## Computed Fermi velocity and density of states near the Fermi level of crystals that contain scandium

Below are 9 crystals that contain scandium. Their Fermi velocity and density of states near the Fermi level come from LDA calculations carried out in CP2K. Each crystal structure had been relaxed with PBEsol beforehand. The mean atomic mass was obtained from the chemical formula rather than from the calculations.

```
crystal   structure  mean Fermi velocity (×10⁵ m/s)  DOS within 0.2 eV of the Fermi level (states/eV per atom)  mean atomic mass (u)
ScVH2          Pmmm                            2.55                                                      0.568                 24.48
ScCrH2         Pmmm                            3.26                                                      0.424                 24.74
ScCoH2         Pmmm                            2.90                                                      0.641                 26.48
ScVNi2       P4/mmm                            2.34                                                      1.276                 53.32
MgScGe2        Amm2                            4.28                                                      0.446                 53.63
ScTiCu2      P4/mmm                            2.26                                                      1.194                 54.98
ScVCu2       P4/mmm                            2.43                                                      1.045                 55.75
Sc3In    Cu3Au type                            1.79                                                      1.755                 62.42
YSc         WC type                            2.37                                                      1.955                 66.93
```

Comparing any two crystals, the one with the higher density of states near the Fermi level usually has the lower Fermi velocity. For YSc and ScTiCu2, the density of states near the Fermi level is 1.955 states/eV per atom and 1.194 states/eV per atom, and the Fermi velocity is 2.37 ×10⁵ m/s and 2.26 ×10⁵ m/s. Here the crystal with the higher density of states near the Fermi level has the higher Fermi velocity, against the tendency. The highest Fermi velocity belongs to MgScGe2, at 4.28 ×10⁵ m/s. The lowest belongs to Sc3In, at 1.79 ×10⁵ m/s.